Computed minimum optical phonon frequency, elastic constant C33, formation energy and elastic constant C12 of selected crystals of space group P4mm

Calculations were carried out with UPET 0.3.1 at the PET-OMat-S level for 7 crystals of space group P4mm. The minimum optical phonon frequency, elastic constant C33, formation energy and elastic constant C12 obtained are listed below.

```
crystal,min. optical phonon at Γ (cm⁻¹),C33 (GPa),formation energy (eV/atom),C12 (GPa)
Ti3Ta3C4N2,81.2,574,-1.0182,218
TiAlCoPt,115.1,180,-0.7036,125
NiPdSiGe,128.5,241,-0.3256,134
AlCoCuPt,132.1,186,-0.2610,144
Na2Re2AsP,76.8,66,-0.1430,56
Mn3Ni3Sn2,107.3,170,-0.0427,61
Fe2Co3Ag3,89.3,143,0.2300,100
```

The elastic constant C12 ranges from 56 GPa for Na2Re2AsP to 218 GPa for Ti3Ta3C4N2. A higher elastic constant C33 is, in most cases, accompanied by a higher elastic constant C12. Not every pair fits. For NiPdSiGe the elastic constant C33 is 241 GPa and the elastic constant C12 is 134 GPa. For AlCoCuPt they are 186 GPa and 144 GPa. The elastic constant C12 of NiPdSiGe is lower, although its elastic constant C33 is higher.